## Crystals of space group Pm-3m: bulk modulus, formation energy and volume per atom

Each of the 13 crystals of space group Pm-3m in the table was calculated with LDA in VASP, and the columns give the bulk modulus, formation energy and volume per atom that came out. With LDA, calculated volumes usually come out a little smaller than measured, so the densities are a little too high.

```
crystal   bulk modulus (GPa)  formation energy (eV/atom)  volume per atom (Å³)
CdHg3Te4                65.5                     -0.1268                  26.4
Mg8Si3Ge                58.7                     -0.2109                  20.6
Fe4N                   275.6                     -0.2111                   9.7
Mg8SiGe3                57.3                     -0.2787                  20.8
NiRu3Si8               180.3                     -0.3743                  14.2
TaNb3C4                340.5                     -0.6465                  10.9
Sc4C3N                 185.8                     -0.7117                  11.8
RbAg3Cl4                49.3                     -0.7587                  22.1
Hf4C3N                 279.2                     -1.3844                  11.8
Y3InN4                 178.3                     -1.5512                  13.7
ScAl3N4                255.2                     -1.6487                   9.0
LaY3Se4                 90.3                     -1.9139                  23.7
LaLu3N4                178.3                     -1.9489                  14.0
```

Among these crystals, ScAl3N4 has the smallest volume per atom, 9.0 Å³, while CdHg3Te4 has the largest volume per atom, 26.4 Å³. There is a tendency in the table: a higher bulk modulus mostly comes with a smaller volume per atom. Compare CdHg3Te4 with Mg8SiGe3. Although CdHg3Te4 has a higher bulk modulus (65.5 GPa versus 57.3 GPa), its volume per atom is larger (26.4 Å³ versus 20.8 Å³). Averaged over the 6 crystals that contain nitrogen, the volume per atom is 11.7 Å³. For the remaining crystals the average is 19.8 Å³.